### Maximum atomic spin moment and density of states near the Fermi level for films that contain iron

These are my PBEsol results from GPAW 26.7.0 for 12 films that contain iron, listing the maximum atomic spin moment and density of states near the Fermi level of each.

```
crystal        crystal structure                     film  max. spin moment of an atom (μB)  DOS within 0.2 eV of the Fermi level (states/eV per atom)
VFe(110)               CsCl type                    4.0 Å                             0.293                                                      0.917
MnFeGe4(100)                I422                    5.8 Å                             2.056                                                      0.629
FeCo8(100)                I4/mmm                    7.4 Å                             2.351                                                      1.152
FeCo4(001)                  C2/m                   10.5 Å                             2.438                                                      1.057
Fe3Ni(111)            Cu3Au type                    4.1 Å                             2.662                                                      1.140
FeCo(010)                 P2_1/m                    5.9 Å                             2.731                                                      0.947
AlFe3Co2(110)             P4/mmm                    7.9 Å                             2.856                                                      0.942
Fe2Pt3Si(110)                  –  11 Å, Si at the surface                             2.864                                                      0.564
MnFe2Co(110)              P4/mmm                    3.9 Å                             2.910                                                      1.478
Al2FeNi3(110)                  –  12 Å, Fe at the surface                             2.953                                                      0.666
FeRh(110)              CsCl type                    4.2 Å                             3.163                                                      0.851
FePd3(111)            Cu3Au type                    8.8 Å                             3.212                                                      0.846
```

The maximum atomic spin moment ranges from 0.293 μB for VFe(110) up to 3.212 μB for FePd3(111). In this set, the density of states near the Fermi level and the maximum atomic spin moment don't seem to be connected in any obvious way.